## Crystals that contain germanium: formation energy, bulk modulus, Poisson's ratio and Young's modulus

PBE+D3(BJ) calculations in the unnamed plane-wave code give the formation energy, bulk modulus, Poisson's ratio and Young's modulus of the 14 crystals that contain germanium listed here.

```
crystal       structure  formation energy (eV/atom)  bulk modulus (GPa)  Poisson's ratio  Young's modulus (GPa)
Ge3As4            P-43m                       0.025               53.99             0.26                   78.8
ScInGeS            P3m1                      -0.710               52.43             0.33                   55.0
SiGe5AsP5            Cm                      -0.036               42.68             0.17                   83.3
SiGeSe2S2        P2_1/m                      -0.372               40.93             0.25                   61.7
Ge3Se2S4          P-3m1                      -0.282               40.26             0.26                   58.0
Ge3SeS5            P3m1                      -0.317               39.84             0.26                   58.3
SiGe2SnSe4S4         Pm                      -0.330               38.56             0.26                   56.1
GeSn2Se3S3         P31m                      -0.364               36.05             0.25                   53.5
GePbF8             C2/m                      -2.038               34.39             0.18                   65.0
Ge3SnS8           I-42m                      -0.408               30.57             0.27                   41.8
GeSnS4           I4_1/a                      -0.422               29.41             0.28                   39.3
GeSn3S8           I-42m                      -0.421               28.68             0.28                   37.6
LaY3Ge2I4            Pm                      -1.453               26.24             0.25                   39.8
La3YGe2I4            Pm                      -1.456               24.84             0.26                   36.2
```

A higher bulk modulus tends to go with a higher formation energy. ScInGeS and SiGe2SnSe4S4 run against this: ScInGeS has the higher bulk modulus (52.43 GPa against 38.56 GPa), yet its formation energy is lower (-0.710 eV/atom against -0.330 eV/atom). GePbF8 is a further exception: its bulk modulus is higher than that of GeSn3S8 (34.39 GPa against 28.68 GPa), yet its formation energy is lower (-2.038 eV/atom against -0.421 eV/atom). The mean formation energy is -0.403 eV/atom among the 9 crystals that contain sulfur and -0.992 eV/atom among the rest.